### Calculated band gap and electron affinity of films that contain phosphorus

This table summarizes band gap and electron affinity of 18 films that contain phosphorus, as computed at the PBE level with GPAW. Before the present calculations, each structure was relaxed with PBEsol.

```
crystal               crystal structure                     film  band gap (eV)  electron affinity (eV)
AlGa2P3(100)                       Imm2                    3.9 Å          2.031                     3.6
In2SbP(11-20)                       R3m                    6.5 Å          0.332                     4.4
Al3In3SbAs3P2(10-10)               P31m                    6.2 Å          0.886                     4.3
AlGaIn2P4(010)                       Cm                    4.0 Å          2.006                     3.6
GaInSbP(11-20)                     P3m1                    4.2 Å          1.405                     3.8
RbBa2PCl2(11-20)                  P-6m2                    4.5 Å          1.097                     1.9
Al2Ga2AsP2Cl3(100)                    –  10 Å, As at the surface          1.343                     4.0
B3PN2(11-20)                       P3m1                    5.5 Å          1.098                     4.0
Na2PS3(110)                        C2/m                   16.7 Å          2.816                     2.2
Al2GaAs2P(11-20)                   P3m1                    4.0 Å          1.888                     3.7
BeSnP2(110)                       I-42d                    3.8 Å          1.052                     4.3
Al3AsP2(010)                       Imm2                   11.8 Å          1.039                     4.3
ZnGaPS(11-20)                       R3m                    3.8 Å          2.546                     3.3
AlGa2In3P6(100)                      C2                   18.0 Å          1.276                     4.0
In4SbAsP2(010)                       Cm                    8.6 Å          1.131                     3.7
Cd2PI(11-20)                       P3m1                   10.9 Å          1.001                     3.9
GaTlAsP(11-20)                     P3m1                    8.2 Å          0.993                     4.1
Hg2P3Cl(001)                       C2/c                    3.7 Å          1.996                     3.2
```

Among all entries, In2SbP(11-20) has the largest electron affinity at 4.4 eV, while RbBa2PCl2(11-20) has the smallest at 1.9 eV. The data show a tendency for band gap to be smaller where electron affinity is larger.

Compared with RbBa2PCl2(11-20), Al2GaAs2P(11-20) has a larger electron affinity (3.7 eV versus 1.9 eV) and yet a larger band gap (1.888 eV versus 1.097 eV). Crystals that contain chlorine (3 in total) have a mean electron affinity of 3.0 eV, against 3.8 eV for the others.